**Computed outward shift of the neighbours and maximum shift of a host atom across point defects in crystals that contain magnesium**

None of the values below were measured. The outward shift of the neighbours and maximum shift of a host atom of these 7 point defects in crystals that contain magnesium were calculated with r2SCAN in GPAW.

| crystal | crystal structure | defect | mean outward shift of neighbours (Å) | max. shift of a host atom (Å) |
|---|---|---|---|---|
| Mg2Ge | antifluorite | Mg-on-Ge antisite, cell of 24 atoms | 0.07 | 0.07 |
| CaMg3H8 | Immm | H vacancy (next to 1 Ca, 1 H and 2 Mg), cell of 23 atoms | 0.02 | 0.18 |
| MgGa3 | P6_3/mmc | Mg-on-Ga antisite, cell of 24 atoms | 0.03 | 0.13 |
| KMgF3 | cubic perovskite | K vacancy, cell of 39 atoms | 0.09 | 0.09 |
| Li2MgPb | Heusler | Pb vacancy, cell of 31 atoms | −0.05 | 0.13 |
| Mg8SiGe3 | Pm-3m | Mg vacancy, cell of 23 atoms | 0.05 | 0.14 |
| MgSe | rock salt | Se vacancy, cell of 31 atoms | −0.09 | 0.15 |

- The K vacancy in KMgF3 tops the list for outward shift of the neighbours with 0.09 Å, while the Se vacancy in MgSe comes last with −0.09 Å.
- Where the maximum shift of a host atom is larger, the outward shift of the neighbours is mostly smaller.
- Not every pair fits. With a maximum shift of a host atom of 0.14 Å, the Mg vacancy in Mg8SiGe3 is ahead of the Pb vacancy in Li2MgPb at 0.13 Å, but its outward shift of the neighbours of 0.05 Å is larger than the −0.05 Å of the Pb vacancy in Li2MgPb.